**Density and net spin moment per atom for crystals of space group R-3m**

The density and net spin moment per atom below were calculated for 7 crystals of space group R-3m with LDA, using VASP 6.6.1.

| crystal | density (g/cm³) | net moment per atom (μB) |
|---|---|---|
| NiCu | 9.741 | 0.00 |
| MnZnTeSe | 7.152 | 0.85 |
| FeIr | 16.557 | 0.00 |
| MnCdTeSe | 7.448 | 0.81 |
| MnHgTeSe | 8.844 | 0.58 |
| NiAg | 10.557 | 0.03 |
| CoW | 15.732 | 0.00 |

By and large, the crystals with the larger net spin moment per atom are those with the lower density. NiAg and NiCu break the pattern. The net spin moment per atom of NiAg is larger (0.03 μB against 0.00 μB), but its density is higher (10.557 g/cm³ against 9.741 g/cm³).